Table of lattice parameter b and lattice parameter c for crystals of space group Imma that contain zinc

Please find below the lattice parameter b and lattice parameter c of 6 crystals of space group Imma that contain zinc, which I calculated with PBE in SIESTA 5.4.2. The column for mean atomic mass requires no calculation, since it follows from the formula.

| crystal | b (Å) | c (Å) | mean atomic mass (u) |
|---|---|---|---|
| InGaZnO4 | 6.2971 | 8.79 | 44.85 |
| MgZnSnO4 | 6.2071 | 8.76 | 38.91 |
| ZnAlGaO4 | 5.9281 | 8.36 | 32.30 |
| ZnNi2O4 | 5.8669 | 8.35 | 35.25 |
| MgZnSiO4 | 5.8487 | 8.21 | 25.97 |
| ZrVZn | 5.3798 | 7.66 | 69.18 |

At 8.79 Å, the lattice parameter c of InGaZnO4 is the largest in the table. That of ZrVZn, at 7.66 Å, is the smallest. Sorted by lattice parameter b, the crystals stand in exactly the same order as sorted by lattice parameter c, without exception.